Reading a table of crystals that contain cobalt: maximum atomic spin moments

Consider the following 15 crystals that contain cobalt. Their maximum atomic spin moments were calculated using Quantum ESPRESSO at the LDA level, and the results are given in the table. Before these calculations were made, each structure was relaxed using r2SCAN. The mean atomic mass column is obtained from the formula alone, not from the computed results.

| crystal | structure | max. spin moment of an atom (μB) | mean atomic mass (u) |
|---|---|---|---|
| TiCoGe | P-62m | 0.0 | 59.81 |
| TiCo | CsCl type | 0.0 | 53.40 |
| Al6CoPtIr4 | P4/mmm | 0.0 | 98.73 |
| CoPt2RuSi4 | Pm | 0.0 | 82.81 |
| Co6WMo | P-6m2 | 0.3 | 79.17 |
| CoS2 | Pa-3 | 0.8 | 41.02 |
| Fe3CoB4 | Pm | 1.3 | 33.71 |
| Ti2CoO4 | spinel | 2.0 | 31.24 |
| CoNiPdPt | P2/m | 2.0 | 104.78 |
| CoO | rock salt | 2.4 | 37.47 |
| KCoF3 | P4/mmm | 2.5 | 31.01 |
| Mg4Zn2CoNiF16 | P-1 | 2.5 | 27.07 |
| Fe12CoNiPt2 | I4/mmm | 2.7 | 73.62 |
| MnCo2Sn | Heusler | 3.1 | 72.88 |
| MnCo2Pb | Heusler | 3.2 | 95.00 |

The 3 crystals that contain nickel have a mean maximum atomic spin moment of 2.4 μB, while the others average 1.3 μB. Knowing the maximum atomic spin moment of a crystal in this table tells us little about its mean atomic mass.